Comparing density and volume per atom across crystals of space group P4/mmm that contain dysprosium

The following table covers 8 crystals of space group P4/mmm that contain dysprosium. It shows their calculated density and volume per atom, obtained with PBE in VASP 6.6.1. One column needs no calculation at all. The mean atomic mass comes straight from the chemical formula. As a rule, PBE overestimates volumes slightly. The densities it gives are then slightly too low.

| crystal | density (g/cm³) | mean atomic mass (u) | volume per atom (Å³) |
|---|---|---|---|
| DyRhN2 | 10.5 | 73 | 11.6 |
| DyBe2F2 | 5.6 | 44 | 13.1 |
| Dy3Be2Se | 7.8 | 97 | 20.7 |
| Dy2H | 8.4 | 109 | 21.5 |
| DyGe3P | 6.3 | 82 | 21.6 |
| Dy3O2 | 7.8 | 104 | 22.2 |
| DyMgF | 5.0 | 69 | 22.9 |
| Ca4Dy | 2.6 | 65 | 40.8 |

The volume per atom is largest for Ca4Dy (40.8 Å³) and smallest for DyRhN2 (11.6 Å³). The density and the volume per atom tend to move in opposite directions. A crystal with a higher density usually has a smaller volume per atom. Not every pair fits. Compare Dy3O2 (density 7.8 g/cm³, volume per atom 22.2 Å³) with DyBe2F2 (density 5.6 g/cm³, volume per atom 13.1 Å³). The density is higher for Dy3O2, and yet the volume per atom is larger. Compare Dy3O2 with DyBe2F2. The atoms of Dy3O2 occupy more space, but they are heavier on average: 104 u against 44 u. Since density is the mean atomic mass over the volume per atom, Dy3O2 ends up denser.